For each of 7 crystals that contain indium, the table gives the formation energy, density of states near the Fermi level and Fermi velocity as calculated with PBEsol in CP2K.

```
crystal      structure  formation energy (eV/atom)  DOS within 0.2 eV of the Fermi level (states/eV per atom)  mean Fermi velocity (×10⁵ m/s)
Ti2InN             R3m                       -1.24                                                       0.58                             2.6
InCuAgPd         F-43m                       -0.18                                                       0.33                            11.1
Li2InPd          F-43m                       -0.48                                                       0.37                             8.9
In3Au             C2/m                       -0.07                                                       0.40                             9.6
Li2InAg          F-43m                       -0.30                                                       0.31                            10.6
InCo2Cu             Cm                        0.25                                                       0.96                             2.4
In2Pt     antifluorite                       -0.45                                                       0.38                            11.3
```

At the top of the formation energy range is InCo2Cu with 0.25 eV/atom, and at the bottom is Ti2InN with -1.24 eV/atom. Knowing the formation energy of a crystal in this set says little about its density of states near the Fermi level.